### Computed maximum atomic spin moment and maximum gap near the Fermi level for point defects in crystals that contain lanthanum

The table lists the calculated maximum atomic spin moment and maximum gap near the Fermi level of 16 point defects in crystals that contain lanthanum, obtained at the HSE06@PBE level with GPAW 26.7.0. All crystal structures had been relaxed beforehand using PBEsol.

```
crystal,crystal structure,defect,max. spin moment of an atom (μB),max. gap near the Fermi level (eV)
LaAlO3,Cmcm,"Al vacancy (site 2 of 2), cell of 29 atoms",0.410,3.97
LaYO3,P-3m1,5.56% N,0.218,3.47
SrLaGaO4,Imm2,"Ga-on-Sr antisite, −1.5% biaxial strain in the (100) plane, cell of 35 atoms",0.302,2.46
LaLuTa2O8,C2,"Ta interstitial, cell of 25 atoms",0.333,3.52
La3YO6,Cm,8.33% N,0.238,3.31
LaBiO3,R3c,"Pb-doped, cell of 30 atoms",0.184,2.92
La5LuO9,Cm,5.56% N,0.251,2.77
LaNbO4,C2/c,"F-doped, cell of 24 atoms",0.445,3.98
LaYTa2O8,C2,"Ta vacancy (site 2 of 2), cell of 23 atoms",0.266,3.56
La3Al3N2O6,Cm,"La vacancy (next to 1 N and 3 O), cell of 27 atoms",0.494,2.33
LaNbSi2O8,I-4m2,"Si vacancy (site 1 of 2), cell of 35 atoms",0.345,2.33
La2O3,C2/m,"N-doped, −1% biaxial strain in the (11-20) plane, cell of 30 atoms",0.271,2.28
LaBN2,P-1,"B vacancy (site 1 of 3), cell of 23 atoms",0.117,1.60
LaYH2O4,Pm,"H interstitial, cell of 33 atoms",0.181,3.02
LaN3O6,R3m,16.7% C,0.208,2.77
LaOF,P4/nmm,"F vacancy, cell of 23 atoms",0.046,3.93
```

At one end of the range was F-doped LaNbO4, with a maximum gap near the Fermi level of 3.98 eV. At the other was the B vacancy in LaBN2, with 1.60 eV. Across these crystals, the maximum gap near the Fermi level and the maximum atomic spin moment appeared to vary independently. Among the 3 crystals that contain nitrogen, the maximum gap near the Fermi level averaged 2.23 eV, against 3.19 eV among the rest.